## Overview of surface energy and work function in films with (010) faces that contain palladium

The surface energy and work function shown here for 16 films with (010) faces that contain palladium come from r2SCAN calculations run in VASP.

| crystal | crystal structure | film | surface energy (J/m²) | work function (eV) |
|---|---|---|---|---|
| GaNiPdAs(010) | Pmn2_1 | 5.6 Å | 1.245 | 5.055 |
| NiPdSi2(010) | Pmmn | 6.6 Å | 1.343 | 4.868 |
| AgAu3Pd2(010) | C2/m | 12.8 Å | 1.385 | 4.827 |
| Pd5PtSi3(010) | Amm2 | 11.1 Å | 1.537 | 4.665 |
| Cu4Pd(010) | I4/m | 7.3 Å | 1.675 | 4.561 |
| TiPdSi2(010) | P2_1/m | 7.0 Å | 1.431 | 4.560 |
| PdGe(010) | Pnma | 5.3 Å | 1.161 | 4.520 |
| NiPdGe2(010) | P2_1/m | 5.3 Å | 1.302 | 4.484 |
| Rb2Pd3Se4(010) | Fddd | 8.3 Å | 0.788 | 4.468 |
| PdIrGe2(010) | Pmc2_1 | 12.4 Å | 1.585 | 4.376 |
| PdSn(010) | Pnma | 7.9 Å | 1.113 | 4.364 |
| In2Pd(010) | I4/mmm | 9.1 Å | 0.708 | 4.362 |
| Pd2SiGe(010) | Pmc2_1 | 12.3 Å | 1.625 | 4.339 |
| NiPdSiGe(010) | Pmc2_1 | 17.8 Å | 1.735 | 4.280 |
| PdPtSiGe(010) | Pmc2_1 | 6.1 Å | 1.619 | 4.264 |
| Sr2PdO3(010) | Immm | 6.0 Å | 1.309 | 3.569 |

Across the table, knowing the surface energy of a crystal says little about its work function. Of all entries, GaNiPdAs(010) has the largest work function, at 5.055 eV, and Sr2PdO3(010) the smallest, at 3.569 eV.